Calculated values, r2SCAN+D4 in the unnamed code: band gap and volume per atom for 11 crystals that contain arsenic, one row per crystal. Unlike the other columns, the mean atomic mass is not computed but read off the formula.

```
crystal              mean atomic mass (u)  band gap (eV)  volume per atom (Å³)
AlGa2AsN4 (P-4m2)                      37          0.000                12.002
Ga6AsPN4 (P3m1)                        48          0.000                14.183
GaBAsN (P-6m2)                         42          0.299                17.517
Cu3AsS4 (P-43m)                        49          0.000                17.941
AlGa2AsP2 (P3m1)                       51          1.601                20.925
As2S3 (C2/m)                           49          1.001                22.023
Al6SbAs3P2 (Cm)                        48          1.795                22.817
CuAgAs2Te2 (Pmn2_1)                    96          0.000                26.413
As2Te3 (C2/m)                         107          0.542                29.467
In4SbAs3 (Cm)                         101          0.000                29.804
In4Sb3As (P-43m)                      112          0.000                33.147
```

Of all rows, In4Sb3As shows the largest volume per atom, at 33.147 Å³. The smallest volume per atom belongs to AlGa2AsN4, at 12.002 Å³. I see a tendency for the volume per atom to be larger where the mean atomic mass is higher. Compare Cu3AsS4 and Al6SbAs3P2. The mean atomic mass of Cu3AsS4 is higher (49 u against 48 u), and still its volume per atom is smaller (17.941 Å³ against 22.817 Å³). Averaged over the 3 crystals that contain nitrogen, the volume per atom is 14.567 Å³. For the rest it is 25.317 Å³.